**Minimum direct gap, density and electronic permittivity of crystals of space group P3m1 that contain oxygen**

A table of 6 crystals of space group P3m1 that contain oxygen is given below, with the minimum direct gap, density and electronic permittivity of each. These quantities were computed with PBEsol, and VASP was used for the calculations.

| crystal | minimum direct gap (eV) | density (g/cm³) | electronic relative permittivity |
|---|---|---|---|
| Ti3SnO8 | 3.5 | 2.13 | 2.87 |
| Ti3GeO8 | 3.5 | 2.04 | 2.93 |
| LuAlO3 | 3.2 | 7.28 | 3.91 |
| Mg4SiSnO8 | 2.9 | 3.91 | 3.24 |
| ScGa2InO6 | 2.0 | 5.67 | 4.66 |
| YGaO3 | 1.4 | 5.56 | 4.87 |

Of all crystals in the table, LuAlO3 has the highest density, 7.28 g/cm³, while Ti3GeO8 has the lowest density, 2.04 g/cm³. In general, the electronic permittivity tends to be higher where the density is higher. This is a tendency, not a strict rule. Not all crystals follow the trend, as LuAlO3 and YGaO3 show. The density is higher for LuAlO3 (7.28 g/cm³ versus 5.56 g/cm³), but the electronic permittivity of LuAlO3, 3.91, is lower than that of YGaO3, 4.87.